Calculated surface energy and mean nearest-neighbour distance for 8 films that contain germanium follow. Method: PET-OMat-S, program: UPET.

```
crystal,crystal structure,film,surface energy (J/m²),mean nearest-neighbour distance (Å)
Pt2SiGe(100),Pmma,9.8 Å,0.502,2.46
AuRuGe2(100),Pmn2_1,3.7 Å,0.807,2.52
MnAlGe(100),P4/nmm,3.8 Å,1.293,2.54
SiGeO4(001),P2_1,14.1 Å,1.411,1.65
Si2GeSnC2(100),Imm2,7.8 Å,1.502,2.04
Ni2Ge(010),Pnma,3.8 Å,1.520,2.42
Mn3Ge(0001),P6_3/mmc,6.3 Å,1.587,2.52
NbIrGe(010),Pnma,5.9 Å,2.144,2.53
```

At the top of the mean nearest-neighbour distance range is MnAlGe(100) with 2.54 Å. At the bottom is SiGeO4(001) with 1.65 Å. The table gives no clear connection between mean nearest-neighbour distance and surface energy.